### Crystals that contain sodium, calculated band gaps

Listed below are 6 crystals that contain sodium with their band gaps, as computed with PBEsol in VASP. The structures used here had been relaxed previously with a separate method, PBE. Unlike the other columns, the mean atomic mass is obtained directly from the formula and not from the calculations.

| crystal | structure | mean atomic mass (u) | band gap (eV) |
|---|---|---|---|
| NaPd2 | P6_3/mmc | 78.61 | 0.0 |
| Na3TaSe4 | I-43m | 70.73 | 1.6 |
| NaGe3P3 | Pmc2_1 | 47.69 | 1.0 |
| NaSb3O9 | P6/mmm | 40.94 | 0.0 |
| Na6CdCl8 | Fm-3m | 35.60 | 4.0 |
| RbNaTiF6 | F-43m | 30.03 | 4.8 |

The table shows a tendency for the band gap and the mean atomic mass to vary in opposite directions. Na3TaSe4 departs from this tendency: its band gap is larger than that of NaSb3O9 (1.6 eV against 0.0 eV), yet its mean atomic mass is higher (70.73 u against 40.94 u).